Calculated volume per atom and density of crystals of space group C2/m

Here we list 13 crystals of space group C2/m together with their volume per atom and density. The values are results of PET-MAD-S 1.6 calculations that we run in UPET.

\begin{tabular}{lrr}
\hline
crystal & volume per atom (Å³) & density (g/cm³) \\
\hline
Sn2TeSe & 29.92 & 6.16 \\
Pb12TeSeS10 & 27.66 & 7.54 \\
Au3Pd & 17.07 & 16.96 \\
TaNbW2 & 16.93 & 15.73 \\
NaCu3S2 & 16.40 & 4.69 \\
WP2 & 14.69 & 9.26 \\
W2MoSi6 & 13.32 & 8.76 \\
NbV2Si6 & 13.11 & 5.11 \\
Y2Si2O7 & 13.04 & 4.00 \\
Zr5C2N3 & 12.52 & 6.93 \\
Hf3NbN4 & 11.47 & 12.38 \\
ZrTi3O8 & 11.00 & 4.57 \\
TiTaNbN3 & 10.30 & 9.78 \\
\hline
\end{tabular}

Au3Pd shows the highest density in the table, at 16.96 g/cm³, while Y2Si2O7 has the lowest, at 4.00 g/cm³. The density does not follow the volume per atom in any clear way here. The density follows from two numbers: the mean atomic mass and the volume per atom. Dividing the first, in u, by the second, in Å³, and multiplying by 1.6605 yields g/cm³.